Below are the volume per atom, band gap and extinction coefficient at 193 nm of 18 crystals of four elements. Every value was computed with r2SCAN using VASP.

\begin{tabular}{lrrr}
\hline
crystal & volume per atom (Å³) & band gap (eV) & extinction coefficient at 193 nm \\
\hline
LuScC3N6 (Cm) & 11.549 & 2.3 & 1.099 \\
Sr2TaAlO6 (Fm-3m) & 11.835 & 4.1 & 0.832 \\
TiTaSn2O6 (Fm-3m) & 12.688 & 0.0 & 2.389 \\
LaAl2BiO6 (P-3m1) & 13.176 & 2.6 & 0.934 \\
BaHfN2O8 (P-3m1) & 13.343 & 3.7 & 0.384 \\
Ta2PbBi2O9 (I4/mmm) & 13.585 & 2.2 & 1.909 \\
TaInSn2O6 (Fm-3m) & 13.721 & 2.3 & 2.103 \\
BaTa2Bi2O9 (I4/mmm) & 13.754 & 2.6 & 1.724 \\
Zr2TiNbN2 (Amm2) & 14.520 & 0.0 & 2.234 \\
BaSrBi2O6 (Cm) & 16.157 & 0.4 & 1.147 \\
Mg2Cu2AsP (P-6m2) & 16.189 & 0.0 & 2.118 \\
BaPdPb2O4 (I4/mmm) & 16.798 & 0.0 & 1.911 \\
MgBe3Ge4P8 (C2) & 18.601 & 1.3 & 2.794 \\
Li2GaInS4 (I-42m) & 21.104 & 2.6 & 1.187 \\
In4Cu4SeS7 (Imm2) & 21.608 & 0.3 & 1.949 \\
Mg3ZnSe2S2 (Cmm2) & 23.497 & 3.0 & 1.547 \\
Ba2Cu2AsP (P-6m2) & 24.238 & 0.0 & 1.791 \\
CdCu2SiTe4 (I-4) & 28.122 & 0.7 & 2.127 \\
\hline
\end{tabular}

Crystals with a larger band gap mostly show a lower extinction coefficient at 193 nm, with some exceptions. Comparing MgBe3Ge4P8 and BaPdPb2O4 shows an exception. The band gap is larger for MgBe3Ge4P8 (1.3 eV) than for BaPdPb2O4 (0.0 eV). The extinction coefficient at 193 nm, however, is higher for MgBe3Ge4P8 (2.794) than for BaPdPb2O4 (1.911). The mean extinction coefficient at 193 nm is 2.234 for the 3 crystals that contain phosphorus and 1.565 for all the others.